## Calculated gap between filled and empty levels and maximum atomic spin moment of point defects in crystals that contain yttrium

Calculations with r2SCAN+rVV10, performed in the unnamed plane-wave code, provide the gap between filled and empty levels and maximum atomic spin moment of the 16 point defects in crystals that contain yttrium shown below.

| crystal | crystal structure | defect | gap between filled and empty levels (eV) | max. spin moment of an atom (μB) |
|---|---|---|---|---|
| YGa2N3 | P3m1 | Mn-doped, cell of 24 atoms | 0.00 | 3.25 |
| YScSi2O7 | C2 | Fe-doped, cell of 33 atoms | 1.06 | 2.86 |
| Y2Mn2O7 | Fd-3m | Mn vacancy, cell of 43 atoms | 0.00 | 2.54 |
| Y2O3 | C2/m | Nb-doped, cell of 30 atoms | 1.07 | 1.08 |
| Y2Si2O7 | C2/m | V-doped, cell of 33 atoms | 0.81 | 0.77 |
| Y2ScAlO6 | R3 | Y vacancy (site 2 of 2), cell of 39 atoms | 0.02 | 0.58 |
| LaY3O6 | P3m1 | Y vacancy (site 2 of 3), cell of 29 atoms | 0.18 | 0.52 |
| YAlO3 | Pnma | Pb-doped, cell of 40 atoms | 0.52 | 0.22 |
| YGaO3 | P6_3cm | Pb-doped, cell of 30 atoms | 0.15 | 0.21 |
| Y2CN2O2 | P6_3/mmc | B-doped, cell of 42 atoms | 0.00 | 0.20 |
| YVO4 | I4_1/a | Hf-doped, cell of 24 atoms | 0.00 | 0.20 |
| LaYO3 | R32 | Ba-doped, cell of 30 atoms | 0.00 | 0.15 |
| LaYAl2O6 | R32 | Pb-doped, cell of 40 atoms | 0.53 | 0.15 |
| YAl3B4O12 | R32 | Zn-doped, cell of 40 atoms | 0.00 | 0.13 |
| YTaO4 | C2/c | Ca-doped, cell of 24 atoms | 0.00 | 0.12 |
| Y2C3N6 | C2/m | Ge-doped, cell of 33 atoms | 1.00 | 0.09 |

Of the crystals listed, Mn-doped YGa2N3 has the largest maximum atomic spin moment, at 3.25 μB, and Ge-doped Y2C3N6 has the smallest, at 0.09 μB. For the crystals listed, the maximum atomic spin moment varies without any clear dependence on the gap between filled and empty levels.